Below are 11 crystals of four elements with their band gap and mean nearest-neighbour distance, all computed with r2SCAN+rVV10 using the unnamed code.

```
crystal     structure  band gap (eV)  mean nearest-neighbour distance (Å)
BaHf2PbO6      P4/mmm          3.921                                 2.24
Bi3SbTe5Se         Cm          0.506                                 2.99
Cr2SiGeTe6         R3          0.795                                 2.55
Al2GaAs2P          Cm          1.700                                 2.39
ZrHfSi2O8        Pmmm          2.433                                 1.89
GeBi2Te2S2      I-4m2          0.000                                 2.88
Ba2HfTiO6        P4mm          2.948                                 2.14
ZnSnAsP            Cc          0.798                                 2.43
SiSn2PbO8          P2          1.518                                 1.90
MgCdPb2O4        I4mm          0.635                                 2.17
Al3GaAs2P2        R3m          1.696                                 2.39
```

- Crystals with a larger mean nearest-neighbour distance tend to have a smaller band gap.
- Not every pair fits. Although the mean nearest-neighbour distance of BaHf2PbO6 is larger than that of SiSn2PbO8 (2.24 Å, 1.90 Å), its band gap, 3.921 eV, is larger than the 1.518 eV of SiSn2PbO8.
- For Ba2HfTiO6, the mean nearest-neighbour distance is 2.14 Å and the band gap is 2.948 eV. For MgCdPb2O4, they are 2.17 Å and 0.635 eV. The mean nearest-neighbour distances nearly agree, while the band gaps do not.